Defect formation energy and maximum gap near the Fermi level of point defects in crystals that contain indium

Calculated values (LDA, Quantum ESPRESSO) of the defect formation energy and maximum gap near the Fermi level are listed for 19 point defects in crystals that contain indium.

```
crystal	crystal structure	defect	defect formation energy (eV)	max. gap near the Fermi level (eV)
NaInW2O8	P2	W vacancy (4-fold site), cell of 23 atoms	12.6	2.874
Sc2InN3	P-3m1	Sc vacancy, +3% biaxial strain in the (0001) plane, cell of 23 atoms	9.6	1.433
YScInN3	P3m1	Y vacancy, cell of 23 atoms	8.9	1.493
AlGaIn2N4	Pm	In interstitial, cell of 33 atoms	7.3	0.685
Ga7InN8	P3m1	N vacancy (site 3 of 8), cell of 47 atoms	4.2	0.989
Al2Ga3InN6	Cm	N vacancy (site 5 of 6), cell of 35 atoms	4.0	1.919
GaInP2	P3m1	In vacancy (site 1 of 2), cell of 31 atoms	3.7	0.527
Al2InN3	Cm	N vacancy (site 1 of 6), cell of 35 atoms	3.5	2.378
In2AsP	P-4m2	P vacancy, cell of 31 atoms	2.6	0.400
GaInAsP	R3m	Ga interstitial, +1.5% biaxial strain in the (0001) plane, cell of 29 atoms	2.1	0.315
GaIn2N3	P3m1	N vacancy (site 1 of 6), cell of 35 atoms	1.9	0.616
Al2GaInS6	R3	In-on-Al antisite (site 1 of 2), cell of 30 atoms	1.5	1.570
MgGaInO4	R3m	In-on-Ga antisite, cell of 28 atoms	1.4	2.137
InAs	zinc blende	As-on-In antisite, cell of 32 atoms	1.3	0.275
ZnIn2S4	spinel	In-on-Zn antisite, cell of 28 atoms	1.0	1.012
GaInN2	P3m1	In-on-Ga antisite, cell of 36 atoms	0.9	0.405
InGaZnO4	R3m	Ga-on-Zn antisite, cell of 28 atoms	-0.2	1.452
Al3InN4	Pm-3m	O interstitial, cell of 33 atoms	-0.7	2.247
AlGa2In3N6	P31m	Ga-on-In antisite, cell of 36 atoms	-1.3	0.755
```

The defect formation energy is highest for the W vacancy in NaInW2O8 (12.6 eV) and lowest for the Ga-on-In antisite in AlGa2In3N6 (-1.3 eV). Defect formation energy and maximum gap near the Fermi level appear unrelated in these data.

The energies below are for neutral defects, with the pure elements as the source and sink of exchanged atoms.